Maximum atomic spin moments of crystals that contain strontium

The table holds 17 crystals that contain strontium. It lists their maximum atomic spin moments. VASP 6.6.1 was used to compute these with r2SCAN. A separate relaxation with PBE+U gave the crystal structures. The mean atomic mass is not a calculated result. It follows from the formula.

<table>
<tr><th>crystal</th><th>mean atomic mass (u)</th><th>max. spin moment of an atom (μB)</th></tr>
<tr><td>Sr3TiFeO6 (R-3c)</td><td>42.05</td><td>3.6</td></tr>
<tr><td>Sr3MnIrO6 (R-3c)</td><td>55.09</td><td>4.3</td></tr>
<tr><td>SrV2Mn2O8 (R-3)</td><td>32.87</td><td>4.5</td></tr>
<tr><td>Sr4Mn6IO18 (I23)</td><td>37.76</td><td>2.8</td></tr>
<tr><td>SrCoC2O6 (C2/m)</td><td>26.66</td><td>2.7</td></tr>
<tr><td>Sr2CrWO6 (Fmmm)</td><td>50.71</td><td>2.7</td></tr>
<tr><td>SrV2Sb2O7 (R32)</td><td>45.42</td><td>1.7</td></tr>
<tr><td>Sr3ZrMn2O9 (P6_3/mmc)</td><td>40.53</td><td>2.8</td></tr>
<tr><td>Sr6Co2Rh3O15 (R32)</td><td>45.86</td><td>0.8</td></tr>
<tr><td>Sr5V4MoO15 (C2/m)</td><td>39.11</td><td>1.6</td></tr>
<tr><td>SrTa2Fe2O9 (Cmc2_1)</td><td>50.37</td><td>4.0</td></tr>
<tr><td>Sr4TaVO8 (Cmmm)</td><td>50.74</td><td>1.7</td></tr>
<tr><td>SrV2CrO7 (Pmmn)</td><td>32.14</td><td>2.1</td></tr>
<tr><td>RbSrCoO3 (Cmce)</td><td>46.67</td><td>2.8</td></tr>
<tr><td>Sr4Y2Ni2O9 (Fmmm)</td><td>46.45</td><td>1.4</td></tr>
<tr><td>K2SrCo2F8 (R-3m)</td><td>33.51</td><td>2.7</td></tr>
<tr><td>Sr8V4O17 (Imm2)</td><td>40.58</td><td>1.7</td></tr>
</table>

The mean atomic mass does not follow the maximum atomic spin moment in any clear way here. The largest maximum atomic spin moment belongs to SrV2Mn2O8, with 4.5 μB. The smallest belongs to Sr6Co2Rh3O15, with 0.8 μB. Consider the 4 crystals that contain manganese. On average their maximum atomic spin moment is 3.6 μB. The other crystals average 2.3 μB.